The table below lists the ionisation energy, electron affinity and minimum direct gap of 8 films that contain oxygen, as I calculated them with LDA+U in SIESTA. Before the calculations, the crystal structures had been relaxed with PBEsol.

| crystal | crystal structure | film | ionisation energy (eV) | electron affinity (eV) | minimum direct gap (eV) |
|---|---|---|---|---|---|
| Cu2O(111) | Pn-3m | 7.3 Å | 5.482 | 4.55 | 0.932 |
| TaVO5(010) | P2_1/m | 9.3 Å | 6.412 | 5.18 | 1.250 |
| TiGeO4(010) | Cmmm | 16.1 Å | 7.756 | 6.46 | 1.292 |
| MgV2O6(110) | C2/m | 13.0 Å | 7.532 | 5.16 | 2.404 |
| TiO2(110) | I4_1/amd | 6.7 Å | 6.653 | 4.10 | 2.554 |
| MgTi2O5(001) | Cmcm | 15.0 Å | 6.205 | 3.62 | 2.998 |
| HfTiO4(001) | P2_1 | 5.1 Å | 4.947 | 1.80 | 3.179 |
| ZrTiO4(100) | I-4m2 | 7.8 Å | 6.902 | 3.74 | 3.448 |

As a rule, the electron affinity falls as the minimum direct gap rises in this table, though not in every case. The tendency does not hold for TiGeO4(010) and Cu2O(111). The minimum direct gap of TiGeO4(010) is larger (1.292 eV against 0.932 eV), but its electron affinity (6.46 eV) is larger than that of Cu2O(111) (4.55 eV). The minimum direct gap ranges from 0.932 eV for Cu2O(111) to 3.448 eV for ZrTiO4(100).